Set: 8 films that contain phosphorus. Quantities: band gap and surface energy. Source: PBEsol calculations in VASP.

```
crystal,crystal structure,film,band gap (eV),surface energy (J/m²)
Sr2InPO6(110),Fm-3m,10.9 Å,0.24,1.64
Al2AsP(100),Pmn2_1,7.9 Å,1.69,0.79
ScP(11-20),P6_3/mmc,9.2 Å,0.00,1.61
Al6As5P(010),Cm,6.0 Å,0.29,0.88
Ni2AsP(010),C2/m,7.0 Å,0.00,1.17
Ga5As2P3(100),C2,17.5 Å,0.96,1.14
Al2InP3(100),I-4m2,4.0 Å,1.84,0.72
In3As2P(100),Imm2,8.5 Å,0.98,0.57
```

In most cases, where the band gap is larger, the surface energy is lower. Compare Sr2InPO6(110) and Ni2AsP(010). Sr2InPO6(110) has the larger band gap, 0.24 eV against 0.00 eV. Its surface energy, 1.64 J/m², is still higher than the 1.17 J/m² of Ni2AsP(010). Of all entries, Sr2InPO6(110) shows the highest surface energy, 1.64 J/m². At the other end is In3As2P(100), with 0.57 J/m².